The table lists the mean nearest-neighbour distance, density of states near the Fermi level and Fermi velocity of 7 crystals that contain niobium, calculated with PBE in CP2K. The mean atomic mass needs no calculation beyond the formula itself.

| crystal | structure | mean nearest-neighbour distance (Å) | DOS within 0.2 eV of the Fermi level (states/eV per atom) | mean atomic mass (u) | mean Fermi velocity (×10⁵ m/s) |
|---|---|---|---|---|---|
| MgNb | CsCl type | 2.918 | 1.16 | 59 | 3.289 |
| NbCd | Pmma | 2.836 | 0.81 | 103 | 3.644 |
| NbCrSiC | P4/mmm | 2.292 | 0.50 | 46 | 4.003 |
| NbMo3 | P4/mmm | 2.764 | 0.50 | 95 | 7.157 |
| NbC | NiAs type | 2.248 | 0.48 | 52 | 4.202 |
| TaNbGe | P3m1 | 2.660 | 0.54 | 115 | 3.952 |
| NbRu3 | Cu3Au type | 2.764 | 1.16 | 99 | 4.654 |

There is a general tendency for the mean nearest-neighbour distance to increase with the density of states near the Fermi level. The tendency does not hold for TaNbGe and NbMo3. Although TaNbGe has the higher density of states near the Fermi level of the two (0.54 states/eV per atom, 0.50 states/eV per atom), its mean nearest-neighbour distance of 2.660 Å is smaller than the 2.764 Å of NbMo3. The mean nearest-neighbour distance ranges from 2.248 Å for NbC to 2.918 Å for MgNb.